Table of ionisation energy, minimum direct gap and electron affinity for sheets that contain sulfur

The table lists ionisation energy, minimum direct gap and electron affinity for 8 sheets that contain sulfur, all calculated at the LDA level with PySCF 2.15.1. Relaxation of the structures was done separately, with PBE+D3(BJ), before the runs listed here.

\begin{tabular}{lrrrr}
\hline
crystal & form & ionisation energy (eV) & minimum direct gap (eV) & electron affinity (eV) \\
\hline
Bi4Te4SeS & 2 layers & 5.38 & 0.6 & 4.8 \\
PdPtS4 & 2 layers & 5.38 & 0.6 & 5.2 \\
ZrSeS & turned 180°, S over Se & 5.96 & 1.1 & 5.6 \\
InS & turned 180°, S over a hollow & 6.22 & 1.2 & 5.1 \\
GeS2 & 2 layers & 5.49 & 1.3 & 4.4 \\
ZrS2 & turned 180°, S over S & 6.73 & 1.5 & 5.9 \\
SnS2 & parallel, S over a deeper S & 6.90 & 1.6 & 5.5 \\
PtS2 & single layer & 6.26 & 1.9 & 4.5 \\
\hline
\end{tabular}

The ionisation energy mostly follows the minimum direct gap: the larger the one, the higher the other, with some exceptions. Not every pair fits. GeS2 has 1.3 eV for the minimum direct gap and ZrSeS has 1.1 eV, but the ionisation energy of GeS2 (5.49 eV) is lower than that of ZrSeS (5.96 eV).